We calculated the effective electron mass and mean nearest-neighbour distance of 8 crystals of four elements with PBE+D3(BJ), using GPAW 26.7.0, and collected the results in this table.

| crystal | structure | electron mass (mₑ) | mean nearest-neighbour distance (Å) |
|---|---|---|---|
| ScAgP2S6 | P-31c | 2.4 | 2.168 |
| ZrPbI2O2 | P4mm | 0.8 | 2.571 |
| ZrHf3Se4S4 | P3m1 | 0.5 | 2.584 |
| HfTi3N4Cl4 | Cmm2 | 0.4 | 2.160 |
| MgCdBr2Cl2 | Cm | 0.4 | 2.596 |
| Sb2IBrO2 | P4mm | 0.4 | 2.581 |
| Ga2In2SeS3 | P3m1 | 0.1 | 2.478 |
| Ga5In3TeSe7 | Cm | 0.1 | 2.519 |

Compare ScAgP2S6 and HfTi3N4Cl4: almost the same mean nearest-neighbour distance, at 2.168 Å and 2.160 Å, but an effective electron mass of 2.4 mₑ against 0.4 mₑ. The effective electron mass doesn't follow the mean nearest-neighbour distance in any obvious pattern across this table.